# Crystals that contain gallium: minimum optical phonon frequency, maximum zone-centre phonon frequency without LO shift and mean nearest-neighbour distance

This page gathers minimum optical phonon frequency, maximum zone-centre phonon frequency without LO shift and mean nearest-neighbour distance for 12 crystals that contain gallium. None of these numbers are measured. They come from PET-MAD-S 1.6+D3(BJ) calculations run in UPET 0.3.1. We list the mean atomic mass for reference. It is obtained from the formula alone.

```
crystal      structure  min. optical phonon at Γ (cm⁻¹)  mean atomic mass (u)  max. phonon at Γ, no LO shift (cm⁻¹)  mean nearest-neighbour distance (Å)
GaAlN2          P4/mmm                            236.1                    31                                   666                                 2.06
GaB2AsN2            Cm                            151.6                    32                                   900                                 1.71
Al2GaBN4            Cm                            122.6                    24                                   940                                 1.74
Sc4GaN5           C2/m                            118.1                    32                                   642                                 2.19
ZnAlGaO4           R3m                            109.2                    32                                   759                                 1.92
ScZnGaO4           R3m                            103.0                    35                                   674                                 1.96
Sc2GaIn3N6          Cm                             69.0                    49                                   646                                 2.20
Sc4GaN5            R3m                             66.1                    32                                   697                                 2.05
Ga3In3Sb2N4         Cm                             54.9                    71                                   619                                 2.13
Ga2In2TeSe3         Pm                             43.5                    92                                   259                                 2.53
Al2Ga5As5P2        R3m                             37.0                    60                                   413                                 2.40
GaB3N4            Imm2                           -238.8                    20                                  1595                                 1.50
```

Among these crystals, Ga2In2TeSe3 has the largest mean nearest-neighbour distance (2.53 Å) and GaB3N4 the smallest (1.50 Å). On the whole, a larger mean nearest-neighbour distance goes with a lower maximum zone-centre phonon frequency without LO shift in this table. Expect some exceptions. The tendency does not hold for Sc2GaIn3N6 and Ga3In3Sb2N4. The mean nearest-neighbour distance of Sc2GaIn3N6 is 2.20 Å and that of Ga3In3Sb2N4 is 2.13 Å, but the maximum zone-centre phonon frequency without LO shift of Sc2GaIn3N6 (646 cm⁻¹) is higher than that of Ga3In3Sb2N4 (619 cm⁻¹).

A word on reading the table: frequencies listed as negative are really imaginary. Their presence tells us that this form of the structure is not stable.